Below are 6 crystals of the NiAs type that contain tellurium. For each, lattice parameter c and Fermi velocity were calculated with r2SCAN, using the unnamed plane-wave code.

```
crystal,c (Å),mean Fermi velocity (×10⁵ m/s)
FeTe,5.0915,3.212
RhTe,5.6873,5.586
CrTe,6.4381,4.163
ZnTe,6.6597,5.019
TiTe,7.1757,2.108
NbTe,7.3721,4.601
```

RhTe has the highest Fermi velocity in the table, 5.586 ×10⁵ m/s. The lowest Fermi velocity belongs to TiTe, with 2.108 ×10⁵ m/s. The lattice parameter c and the Fermi velocity show no clear relation in this table.